**Table of crystals with the zinc-blende structure with computed Fermi velocity and lattice parameter a**

We computed Fermi velocity and lattice parameter a with PBEsol in Quantum ESPRESSO 7.5 for 12 crystals with the zinc-blende structure, and the table gives the results. The formula alone gives the mean atomic mass, so that column does not depend on the calculations.

```
crystal  mean Fermi velocity (×10⁵ m/s)  mean atomic mass (u)  a (Å)
NiN                               4.953                 36.35  4.265
CoN                               5.026                 36.47  4.194
CuSe                              5.521                 71.26  5.395
MoN                               4.063                 54.98  4.599
PtGe                              9.473                133.86  5.542
NbP                               3.081                 61.94  5.525
PtSi                              9.594                111.58  5.366
WP                                3.371                107.41  5.371
PtS                               6.090                113.57  5.337
TaSn                              2.939                149.83  6.232
NiSi                              8.548                 43.39  5.082
NiSb                              6.923                 90.23  5.626
```

The largest lattice parameter a in the table belongs to TaSn (6.232 Å), the smallest to CoN (4.194 Å). On the whole, the mean atomic mass follows the lattice parameter a: a crystal with a larger lattice parameter a usually has a higher mean atomic mass. The tendency does not hold for NbP compared with PtS. Although the lattice parameter a of NbP is larger, at 5.525 Å against 5.337 Å, its mean atomic mass of 61.94 u is lower than the 113.57 u of PtS. For PtGe the lattice parameter a is 5.542 Å, for NbP it is 5.525 Å, which is nearly the same. The mean atomic mass, however, is 133.86 u for PtGe and 61.94 u for NbP. If we split the table, the 3 crystals that contain nitrogen average 4.353 Å in lattice parameter a, the remaining ones 5.497 Å.